The elastic constant C12 and formation energy reported here for 16 crystals of space group P3m1 are calculated values. They were obtained with UPET, using PET-OMAD-S.

```
crystal,C12 (GPa),formation energy (eV/atom)
ScInAsN,68.58,-0.62
HfGeSnC,65.32,0.40
SrAlSiH,41.11,-0.47
YGa3In2N6,107.08,-0.46
InBiTe,36.86,-0.09
ZnCd4HgTe4Se2,33.81,-0.37
Al2In2Sb3P,38.61,-0.12
Ga3AlN4,132.05,-0.83
MgCd3TeSe3,39.64,-0.63
Mg3Cd3Se2S4,47.48,-0.97
HgCdSe2,45.25,-0.38
B3Sb2As,71.30,0.29
Al3In3P2N4,87.65,-0.36
MgZnCdSe3,40.31,-0.80
Mg2ZnCd3Se5S,42.55,-0.79
Si2SnPbC2,59.75,0.45
```

The formation energy does not follow the elastic constant C12 in any clear way for these crystals.